### Effective electron masses for crystals that contain germanium

The effective electron masses of 10 crystals that contain germanium in this table come from TPSS calculations in VASP 6.6.1. The structures used here are PBEsol relaxations. Unlike the other columns, mean atomic mass needs no calculation beyond the formula.

```json
[
  {"crystal": "Mg2SiGeO6 (Cm)", "electron mass (mₑ)": 0.4, "mean atomic mass (u)": 24.5},
  {"crystal": "Si2GeSnO8 (Cmm2)", "electron mass (mₑ)": 0.3, "mean atomic mass (u)": 31.3},
  {"crystal": "Ca2TiGeN4 (I-4)", "electron mass (mₑ)": 1.1, "mean atomic mass (u)": 32.1},
  {"crystal": "Si6Ge (R3m)", "electron mass (mₑ)": 0.3, "mean atomic mass (u)": 34.4},
  {"crystal": "Ti2GeSnO8 (Cmm2)", "electron mass (mₑ)": 1.4, "mean atomic mass (u)": 34.6},
  {"crystal": "SiGe5N8 (Pm)", "electron mass (mₑ)": 0.3, "mean atomic mass (u)": 35.9},
  {"crystal": "Si2Ge3SnN8 (Pm)", "electron mass (mₑ)": 0.3, "mean atomic mass (u)": 36.1},
  {"crystal": "Ge3SnO8 (R-3)", "electron mass (mₑ)": 0.2, "mean atomic mass (u)": 38.7},
  {"crystal": "Si3Ge (P3m1)", "electron mass (mₑ)": 0.3, "mean atomic mass (u)": 39.2},
  {"crystal": "GeTeO4 (Cmmm)", "electron mass (mₑ)": 0.8, "mean atomic mass (u)": 44.0}
]
```

- Of all crystals here, Ti2GeSnO8 has the largest effective electron mass and Ge3SnO8 the smallest.
- Sorting by the effective electron mass leaves the mean atomic mass without a clear pattern.
- Split by whether they contain silicon, the crystals give mean effective electron mass values of 0.3 mₑ (6 crystals) and 0.9 mₑ (the rest).

These calculations do not show whether all of these crystals can be made. Some exist only on paper.